## Band gap, volume per atom and density of crystals of four elements

The table lists the band gap, volume per atom and density of 7 crystals of four elements, calculated with PBE in Quantum ESPRESSO. The mean atomic mass is not a result of the calculations. It follows directly from the chemical formula. Volumes calculated with PBE are usually slightly larger than measured ones, which makes the densities slightly too low.

```
crystal	structure	mean atomic mass (u)	band gap (eV)	volume per atom (Å³)	density (g/cm³)
Ca2LiReO6	Fm-3m	37	1.7	11.557	5.31
LaYH2O2	P4/nmm	44	2.5	14.068	5.15
Co2NiRu2Si10	R3m	44	0.0	13.811	5.29
RbKHfCl6	F-43m	57	4.2	30.754	3.09
SrLi4Te2Br2	P4/mmm	59	2.3	30.078	3.25
ZnCdSeS	Pm	72	0.8	24.692	4.86
ZrVMnOs	F-43m	97	0.0	14.892	10.80
```

The volume per atom is largest for RbKHfCl6 (30.754 Å³) and smallest for Ca2LiReO6 (11.557 Å³). There is a tendency for the density to be lower in crystals whose volume per atom is larger. ZrVMnOs has a larger volume per atom than Co2NiRu2Si10 (14.892 Å³ against 13.811 Å³), but its density is higher (10.80 g/cm³ against 5.29 g/cm³). Although ZrVMnOs has the larger volume per atom, it is denser than Co2NiRu2Si10. This is because the mean atomic mass of ZrVMnOs is 97 u, compared with 44 u for Co2NiRu2Si10, and density is mean atomic mass divided by volume per atom.